Calculated values, PET-OMat-S in UPET: defect formation energy and maximum shift of a host atom for 12 copper interstitials in crystals that contain nitrogen, one row per crystal.

```
crystal,crystal structure,defect,defect formation energy (eV),max. shift of a host atom (Å)
ZnSiN2,P3m1,"Cu interstitial, cell of 37 atoms",2.332,2.031
SiGe5N8,Pm,"Cu interstitial, cell of 29 atoms",2.085,0.414
GaAlN2,Cm,"Cu interstitial, cell of 37 atoms",5.065,0.171
Hf3Si3N8,R3,"Cu interstitial, cell of 29 atoms",2.331,0.112
Zr3Si3N8,R3,"Cu interstitial, cell of 29 atoms",2.071,0.123
ScAlN2,P3m1,"Cu interstitial, cell of 37 atoms",3.197,0.207
Zr3N4,Fd-3m,"Cu interstitial, cell of 29 atoms",2.289,1.263
Si2GeN4,Cc,"Cu interstitial, cell of 29 atoms",5.778,0.437
CaCN2,R-3m,"Cu interstitial, cell of 33 atoms",2.912,0.166
AlGa5N6,Cm,"Cu interstitial, cell of 37 atoms",4.644,0.151
Al5AsP2N2,R3m,"Cu interstitial, cell of 31 atoms",0.841,1.271
Zr3Ge3N8,C2,"Cu interstitial, cell of 29 atoms",1.954,0.250
```

The Cu interstitial in Si2GeN4 has the highest defect formation energy in the table (5.778 eV), and the Cu interstitial in Al5AsP2N2 has the lowest defect formation energy (0.841 eV). There is no clear trend linking the defect formation energy to the maximum shift of a host atom across these rows. Similar defect formation energy, different maximum shift of a host atom: the Cu interstitial in ZnSiN2 has 2.332 eV and 2.031 Å, the Cu interstitial in Hf3Si3N8 has 2.331 eV and 0.112 Å.